Calculations with LDA in Quantum ESPRESSO provide the densities of states near the Fermi level of 9 crystals of two elements, which are set out in the table below. The geometries were not relaxed anew here, but taken from an earlier relaxation with PBE+D3(BJ). Unlike the other columns, the mean atomic mass is not calculated but simply follows from the formula of each crystal.

```
crystal  structure  DOS within 0.2 eV of the Fermi level (states/eV per atom)  mean atomic mass (u)
LiO8          C2/m                                                      0.345                 14.99
VS2       P6_3/mmc                                                      0.966                 38.35
VCl3           R-3                                                      0.966                 39.32
AgF2        rutile                                                      0.623                 48.62
WS3      ReO3 type                                                      0.635                 70.00
FeSe2     P6_3/mmc                                                      0.634                 71.26
LaBr2     P6_3/mmc                                                      1.423                 99.57
TaAs2       I4/mmm                                                      0.441                110.26
TaSe2     P6_3/mmc                                                      0.834                112.96
```

Within this set, LaBr2 has the highest density of states near the Fermi level, at 1.423 states/eV per atom, whereas LiO8 has the lowest density of states near the Fermi level, at 0.345 states/eV per atom. No clear relation between the density of states near the Fermi level and the mean atomic mass emerges from these results.